The table below lists the minimum optical phonon frequency and formation energy of 8 crystals of space group F222, which we calculate with MACE-MPA-0 in MACE.

| crystal | min. optical phonon at Γ (cm⁻¹) | formation energy (eV/atom) |
|---|---|---|
| Mg2CuAuSi2 | 31.13 | −0.02 |
| GaIn3Te2Se2 | −53.70 | −0.34 |
| Si3GePb2 | −65.58 | 0.41 |
| VMoSi4 | 174.33 | −0.47 |
| Cd2CuAuSi2 | 45.67 | 0.18 |
| HfTiSi4 | 137.50 | −0.49 |
| Si3GeSn2 | 35.42 | 0.31 |
| ScVSi4 | 145.06 | −0.37 |

VMoSi4 has the highest minimum optical phonon frequency in the table, 174.33 cm⁻¹, and Si3GePb2 has the lowest, −65.58 cm⁻¹. The table shows a general tendency for the minimum optical phonon frequency to decrease as the formation energy increases, although not in every case. Compared with GaIn3Te2Se2, Cd2CuAuSi2 has a higher formation energy, 0.18 eV/atom against −0.34 eV/atom, but a minimum optical phonon frequency that is higher, 45.67 cm⁻¹ against −53.70 cm⁻¹. Negative entries in the phonon table represent imaginary frequencies. Where such a value appears, the structure is unstable in the form given.